# Results for crystals of four elements: minimum direct gap, effective electron mass and formation energy

I ran r2SCAN calculations in VASP 6.6.1 for 8 crystals of four elements, and the table gives the resulting minimum direct gap, effective electron mass and formation energy.

```
crystal,minimum direct gap (eV),electron mass (mₑ),formation energy (eV/atom)
La2ZrPbO6 (R32),2.1,1.7,-2.93
SiGe2SnO8 (Imm2),2.6,0.3,-2.06
LaGa2BiO6 (I-42m),3.1,0.4,-2.31
La2YSc3O9 (P4/mmm),3.1,0.7,-3.59
ZnCdSi2O6 (R3),3.8,0.3,-2.30
BaCaHf2O6 (Pmm2),4.5,0.6,-3.68
La2LuY3O9 (P3m1),4.6,1.1,-3.80
ZrSi2GeO8 (P3),5.3,0.6,-2.79
```

- At the upper end of the formation energy values is SiGe2SnO8 with -2.06 eV/atom. At the lower end is La2LuY3O9 with -3.80 eV/atom.
- On the whole, the effective electron mass runs against the formation energy: where the formation energy is higher, the effective electron mass is usually smaller.
- One departure from the trend: La2ZrPbO6 has a higher formation energy than BaCaHf2O6 (-2.93 eV/atom versus -3.68 eV/atom), while its effective electron mass is larger (1.7 mₑ versus 0.6 mₑ).
- Averaged over the 3 crystals that contain silicon, the formation energy is -2.38 eV/atom. For the rest of the table the mean is -3.26 eV/atom.